### Results of a calculation of surface energy and work function for films with (010) faces

The table below lists the surface energy and work function of 16 films with (010) faces, all of which were calculated with PBE in GPAW.

```
crystal          crystal structure    film  surface energy (J/m²)  work function (eV)
Zr3CN2(010)                   Immm   4.6 Å                    1.6               2.417
CaZnCd(010)                   Ima2   4.0 Å                    0.7               2.730
Hf4CN(010)                    Cmmm   7.6 Å                    2.1               3.422
Na2Au2GePb(010)                 Cm   9.3 Å                    0.5               3.677
In2Cu(010)                    C2/m   3.5 Å                    0.5               3.861
LiZrNbCu(010)                 Pmm2   6.5 Å                    1.4               3.911
ScCoSi(010)                   Pnma   6.0 Å                    2.1               4.039
TaNbCN(010)                     Cm   4.5 Å                    2.8               4.072
W3Si4Ge2(010)                 C2/m   9.2 Å                    2.0               4.411
NbVAs4(010)                     Cm  10.1 Å                    1.5               4.476
GaNi2As(010)                Pmc2_1  11.6 Å                    1.3               4.537
Fe3Pd(010)                    Cmmm   8.4 Å                    1.7               4.678
CoAs(010)                     Pnma   7.0 Å                    1.2               4.905
MgZnO2(010)                   Cmmm  11.8 Å                    3.0               5.043
IrWO4(010)                    Cmmm   6.8 Å                    1.0               5.571
CuAgS2(010)                 P2_1/c   4.8 Å                    0.5               5.802
```

- Of all the crystals listed, CuAgS2(010) shows the largest work function (5.802 eV) and Zr3CN2(010) the smallest (2.417 eV).
- Across this table, the surface energy and the work function show no clear relation to each other.
- If only the 3 crystals that contain carbon are considered, the average work function is 3.304 eV, whereas the other crystals give an average of 4.434 eV.